### Mean nearest-neighbour distance, ionisation energy, surface energy and band gap across films that contain tellurium

Below are the mean nearest-neighbour distance, ionisation energy, surface energy and band gap of 12 films that contain tellurium, all computed with r2SCAN using the unnamed code.

| crystal | crystal structure | film | mean nearest-neighbour distance (Å) | ionisation energy (eV) | surface energy (J/m²) | band gap (eV) |
|---|---|---|---|---|---|---|
| Mg2Zn4Te3S3(010) | Cm | 6.2 Å | 2.373 | 6.058 | 0.26 | 2.873 |
| MgZnTe2(110) | I-42d | 11.1 Å | 2.651 | 5.750 | 0.35 | 2.571 |
| Mg2CdHgTe4(11-20) | P3m1 | 6.9 Å | 2.760 | 5.688 | 0.28 | 2.174 |
| MgCd4Te4S(010) | Cm | 6.9 Å | 2.666 | 5.707 | 0.33 | 2.127 |
| Zn5Te4Se(11-20) | R3m | 6.4 Å | 2.540 | 5.549 | 0.33 | 1.997 |
| ZnBeTe2(110) | I-42d | 6.2 Å | 2.443 | 5.616 | 0.39 | 1.851 |
| AlGaTeO6(100) | P-42_1m | 6.9 Å | 1.863 | 8.078 | 1.53 | 1.780 |
| Pb5Te3Se2(11-20) | R-3m | 8.9 Å | 2.962 | 4.905 | 0.27 | 1.264 |
| Zn4TeSe2S(100) | I-42m | 14.2 Å | 2.361 | 4.800 | 0.90 | 1.032 |
| GeSn4Te5(100) | I4 | 9.8 Å | 2.883 | 4.578 | 0.22 | 0.948 |
| Ga2GeTe(110) | I-42d | 8.4 Å | 2.502 | 4.851 | 0.60 | 0.875 |
| ZnCd2Hg3Te3S3(010) | Cm | 13.0 Å | 2.517 | 5.527 | 0.20 | 0.848 |

AlGaTeO6(100) has the highest ionisation energy in the table, 8.078 eV, and GeSn4Te5(100) the lowest ionisation energy, 4.578 eV. In most cases, a crystal with a larger band gap also has a higher ionisation energy. Mg2CdHgTe4(11-20) and AlGaTeO6(100) are an exception. With 2.174 eV against 1.780 eV, Mg2CdHgTe4(11-20) has the larger band gap, yet its ionisation energy of 5.688 eV is lower than the 8.078 eV of AlGaTeO6(100). Zn4TeSe2S(100) and ZnCd2Hg3Te3S3(010) are another exception: Zn4TeSe2S(100) has the larger band gap (1.032 eV against 0.848 eV), but its ionisation energy is lower (4.800 eV against 5.527 eV).